The following table contains calculated band gaps for 10 crystals of space group R3. The calculations were done with HSE06 in VASP. Before these calculations, I relaxed all structures with LDA. The mean atomic mass in the table is not a result of the calculations but follows directly from the chemical formula.

```
crystal	band gap (eV)	mean atomic mass (u)
AlIn3O6	3.7	46.74
ScAlGaInO6	5.2	35.25
MgZnSn2O6	3.9	42.31
MgZnSi2O6	6.9	24.18
MgZnGe2O6	5.2	33.09
YSc2AlO6	6.5	30.18
ScIn3O6	3.9	48.54
Sc2TiGeO6	2.7	30.64
HfTiMn2O6	2.6	43.22
ScAlGa2Se6	1.5	68.52
```

Of the crystals in the table, MgZnSi2O6 has the largest band gap (6.9 eV) and ScAlGa2Se6 the smallest (1.5 eV). As a rule, though with some exceptions, I find a lower mean atomic mass for crystals whose band gap is larger.

This does not hold for MgZnSn2O6 and Sc2TiGeO6. Although the band gap of MgZnSn2O6 is larger (3.9 eV compared with 2.7 eV), its mean atomic mass of 42.31 u is higher than the 30.64 u of Sc2TiGeO6. Of the crystals in the table, 3 contain zinc. Their mean band gap is 5.3 eV, while that of the others is 3.7 eV. The band gap falls steadily as one element is replaced by the next heavier member of its group (MgZnSi2O6 6.9 eV, MgZnGe2O6 5.2 eV, MgZnSn2O6 3.9 eV).